This table lists the density, formation energy and volume per atom of 12 crystals that contain tantalum. The values were calculated with WC in SIESTA.

| crystal | structure | density (g/cm³) | formation energy (eV/atom) | volume per atom (Å³) |
|---|---|---|---|---|
| Ta2W2CN3 | Fmm2 | 15.495 | -0.981 | 10.5 |
| Hf2TaC3 | I4/mmm | 13.441 | -0.972 | 11.8 |
| TaNbN2 | Cm | 11.668 | -1.533 | 10.7 |
| TaMnAlCo | F-43m | 10.418 | -0.399 | 12.8 |
| TaNbSb2 | Cm | 10.192 | -0.027 | 21.1 |
| TaO2 | I4_1/amd | 10.169 | -2.809 | 11.6 |
| TaNbSb4 | P2/m | 9.299 | -0.202 | 22.6 |
| ZrTaSiN | R3m | 9.008 | -1.002 | 14.5 |
| TaNb3Ge4Sb2As2 | I4mm | 8.744 | -0.365 | 18.1 |
| TaNbO5 | I4mm | 4.452 | -2.708 | 18.9 |
| TaVO5 | I4mm | 4.362 | -2.502 | 17.0 |
| Ta2S5 | I4/mmm | 3.697 | -0.538 | 33.5 |

The largest volume per atom in the table belongs to Ta2S5 (33.5 Å³). The smallest volume per atom belongs to Ta2W2CN3 (10.5 Å³). The columns for density and volume per atom show a trend. The volume per atom mostly decreases as the density increases. One exception can be seen when TaNbSb4 is compared with TaVO5. TaNbSb4 has the higher density, 9.299 g/cm³ against 4.362 g/cm³. But its volume per atom is larger, 22.6 Å³ against 17.0 Å³. Density is the mean atomic mass over the volume per atom. For TaNbSb4, the volume per atom is larger than for TaVO5. However, the mean atomic mass of TaNbSb4 is 127 u, while that of TaVO5 is only 45 u. This higher mass makes TaNbSb4 the denser of the two. The mean volume per atom differs between two groups. It is 11.9 Å³ for the 3 crystals that contain nitrogen. It is 18.6 Å³ for the others.